This table gives calculated density, volume per atom and lattice parameter c for 7 crystals of space group P4_2/nmc. The calculations used CHGNet 0.3.0+D3(BJ) and were run in the chgnet package. The mean atomic mass is not a calculated result. It follows from the formula.

| crystal | mean atomic mass (u) | density (g/cm³) | volume per atom (Å³) | c (Å) |
|---|---|---|---|---|
| HfSe2 | 112.1 | 8.24 | 22.61 | 6.573 |
| HfS2 | 80.9 | 6.81 | 19.73 | 6.465 |
| HfO2 | 70.2 | 10.46 | 11.14 | 5.226 |
| SnO2 | 50.2 | 7.19 | 11.60 | 5.378 |
| ZrO2 | 41.1 | 5.96 | 11.44 | 5.223 |
| TiO2 | 26.6 | 4.41 | 10.01 | 5.319 |
| NaBH4 | 6.3 | 1.24 | 8.46 | 5.737 |

Of all entries, HfO2 has the highest density (10.46 g/cm³) and NaBH4 the lowest density (1.24 g/cm³). Ordering the crystals by rising mean atomic mass puts them roughly in order of rising density too. HfSe2 and HfO2 go against this. HfSe2 has the higher mean atomic mass (112.1 u against 70.2 u), yet its density is lower (8.24 g/cm³ against 10.46 g/cm³). With a volume per atom of 22.61 Å³ against 11.14 Å³, HfSe2 is less dense than HfO2. That is enough to make up for its heavier atoms. Averaged over the 3 crystals that contain hafnium, the density is 8.50 g/cm³. For the others it is 4.70 g/cm³.